Calculations with PBEsol in the unnamed code provided the longitudinal speed of sound and maximum zone-centre phonon frequency without LO shift of the 17 crystals of space group Immm collected in the following table. Calculations of this kind do not establish whether all of these crystals can be synthesized, and some of them exist only as theoretical structures.

```
crystal    longitudinal speed of sound (km/s)  max. phonon at Γ, no LO shift (cm⁻¹)
YSc4N5                                  9.209                                   632
Sc4GaN5                                 9.090                                   658
Sc3In2N5                                7.695                                   603
Ta2VC3                                  7.203                                   708
TiNbSi2                                 6.766                                   390
Hf2GeSnO8                               6.559                                   778
TiIr2WO8                                6.302                                   745
NiRh2                                   6.208                                   234
PdRh2                                   5.854                                   213
TaNbSi2                                 5.812                                   402
NbWSi2                                  5.744                                   404
Y2TaP3O                                 5.652                                   578
VCu2                                    5.509                                   266
VPt2                                    5.151                                   233
Mn2ZnS3                                 5.061                                   272
La5As4P                                 4.626                                   233
KAg2Cl3                                 3.188                                   222
```

Of all the entries, Hf2GeSnO8 shows the highest maximum zone-centre phonon frequency without LO shift (778 cm⁻¹), while PdRh2 shows the lowest maximum zone-centre phonon frequency without LO shift (213 cm⁻¹). Crystals with a higher maximum zone-centre phonon frequency without LO shift generally have a higher longitudinal speed of sound as well, although the relation is not strict. One deviation concerns Mn2ZnS3 and PdRh2. The maximum zone-centre phonon frequency without LO shift is higher for Mn2ZnS3, at 272 cm⁻¹ against 213 cm⁻¹, but the longitudinal speed of sound of Mn2ZnS3, 5.061 km/s, is lower than that of PdRh2, 5.854 km/s. Taken as a group, the 3 crystals that contain oxygen reach a mean maximum zone-centre phonon frequency without LO shift of 700 cm⁻¹. The mean for the rest of the table is 391 cm⁻¹.